# Bulk modulus and Poisson's ratio of selected crystals that contain zinc

For 7 crystals that contain zinc we give the bulk modulus and Poisson's ratio. All values were computed with SevenNet-l3i5+D3(BJ) using SevenNet.

```
crystal        structure  bulk modulus (GPa)  Poisson's ratio
ZnSiO3              Imm2                 189           0.3103
MgZnAlGa3O8          R3m                 177           0.3104
ZnO            rock salt                 179           0.3358
HfZnO3              C2/m                 128           0.3405
Zn2GePbP4            I-4                  67           0.3442
ZnCd3Te2Se2         P3m1                  46           0.3775
ZnO          zinc blende                 142           0.3801
```

- Where the bulk modulus is higher, the Poisson's ratio is mostly lower.
- ZnO (zinc blende) and Zn2GePbP4 go against this: ZnO (zinc blende) has the higher bulk modulus (142 GPa against 67 GPa), yet its Poisson's ratio is higher (0.3801 against 0.3442).
- Of all the entries, ZnO (zinc blende) has the highest Poisson's ratio, at 0.3801. The lowest is that of ZnSiO3, at 0.3103.

Bear in mind that some of these crystals exist only on paper, and calculations like these cannot tell whether all of them can be made.